Using CP2K at the LDA level, we obtain the gap between filled and empty levels and maximum atomic spin moment for 15 point defects in crystals that contain fluorine. The table below summarizes them. The crystal structures used here come from an earlier relaxation with PBEsol.

\begin{tabular}{lrrrr}
\hline
crystal & crystal structure & defect & gap between filled and empty levels (eV) & max. spin moment of an atom (μB) \\
\hline
CaF2 & fluorite & Ca vacancy, cell of 23 atoms & 0.000 & 0.2 \\
Y3SiF5 & P-62m & Y vacancy, cell of 26 atoms & 0.000 & 0.2 \\
PH4F & P6\_3mc & S-doped, cell of 36 atoms & 0.000 & 0.9 \\
TlAgGeF6 & F-43m & V-doped, cell of 36 atoms & 0.000 & 1.0 \\
CsCaF3 & cubic perovskite & Cs vacancy, cell of 34 atoms & 0.000 & 0.1 \\
CsRbMnF6 & F-43m & Fe-doped, cell of 36 atoms & 0.000 & 3.3 \\
CsCdF3 & cubic perovskite & Ag-doped, cell of 35 atoms & 0.000 & 0.5 \\
RbKMg2F6 & P4/mmm & F vacancy (site 1 of 3), cell of 29 atoms & 0.044 & 0.5 \\
KMgF3 & cubic perovskite & Hg-doped, cell of 35 atoms & 0.145 & 0.8 \\
SnF2 & P4\_12\_12 & In-doped, cell of 24 atoms & 0.196 & 0.8 \\
NaAgF2 & Pm & 8.33\% O & 0.203 & 0.4 \\
TlPF6 & R-3m & Cd-doped, −1\% biaxial strain in the (0001) plane, cell of 32 atoms & 0.233 & 1.0 \\
ZnF2 & P4\_2/mnm & F interstitial, cell of 25 atoms & 0.406 & 0.4 \\
CsBrF4 & Immm & F vacancy (site 1 of 3), cell of 23 atoms & 0.884 & 0.6 \\
KNiF3 & cubic perovskite & Tl-doped, cell of 30 atoms & 1.011 & 1.5 \\
\hline
\end{tabular}

The data reveal no systematic link between the maximum atomic spin moment and the gap between filled and empty levels. Fe-doped CsRbMnF6 shows the largest maximum atomic spin moment in the table (3.3 μB), while the Cs vacancy in CsCaF3 shows the smallest (0.1 μB).